## A table of densities of states near the Fermi level for crystals of space group P4/nmm

For 7 crystals of space group P4/nmm, the following table gives the densities of states near the Fermi level as calculated with LAK in VASP. The atomic positions and cell shapes were relaxed in advance, using PBEsol. We did not calculate the mean atomic mass. It is simply worked out from the chemical formula.

```
crystal   mean atomic mass (u)  DOS within 0.2 eV of the Fermi level (states/eV per atom)
CaTa2Pb2                163.28                                                      1.200
ZrPdPb2                 153.01                                                      0.431
CaMnSn                   71.24                                                      0.562
TiCu                     55.71                                                      0.544
CaSnBN                   45.90                                                      0.196
NaAlGe                   40.87                                                      0.092
CaGeBN                   34.38                                                      0.148
```

Looking down the density of states near the Fermi level column, the largest value belongs to CaTa2Pb2 (1.200 states/eV per atom) and the smallest to NaAlGe (0.092 states/eV per atom). A higher mean atomic mass mostly goes with a higher density of states near the Fermi level here, although the trend is not strict. ZrPdPb2 goes against this: its mean atomic mass is higher than that of CaMnSn (153.01 u against 71.24 u), yet its density of states near the Fermi level is lower (0.431 states/eV per atom against 0.562 states/eV per atom).